### Substitution energy and distance to the site's neighbours of magnesium-doped crystals that contain oxygen

Listed below are 7 magnesium-doped crystals that contain oxygen with their substitution energy and distance to the site's neighbours, each worked out in UPET with PET-OMAD-S.

| crystal | crystal structure | defect | substitution energy (eV) | mean distance to neighbours (Å) |
|---|---|---|---|---|
| LiInO | Cmmm | Mg-doped, −0.8% biaxial strain in the (110) plane, cell of 24 atoms | −1.2 | 1.924 |
| NaIO4 | I4_1/a | Mg-doped, cell of 24 atoms | −1.7 | 2.316 |
| BiVO4 | I4_1/a | Mg-doped, cell of 24 atoms | −1.1 | 2.338 |
| ZnO | rock salt | Mg-doped, cell of 32 atoms | −2.9 | 2.117 |
| Ba2TiNbO6 | P4/mmm | Mg-doped, cell of 40 atoms | 0.8 | 2.128 |
| RuBiO3 | R3c | Mg-doped, cell of 30 atoms | −2.6 | 2.192 |
| NaLiTa2O6 | R3 | Mg-doped, cell of 40 atoms | −0.7 | 2.157 |

For these crystals, the distance to the site's neighbours and the substitution energy appear to vary independently of each other. No crystal here goes above the distance to the site's neighbours of Mg-doped BiVO4, which is 2.338 Å, or below that of Mg-doped LiInO, which is 1.924 Å. Compare Mg-doped ZnO with Mg-doped Ba2TiNbO6: the distance to the site's neighbours is almost equal, 2.117 Å against 2.128 Å, while the substitution energy is −2.9 eV against 0.8 eV.

We treat the defects as neutral, with energies given for exchange of atoms with the pure elements.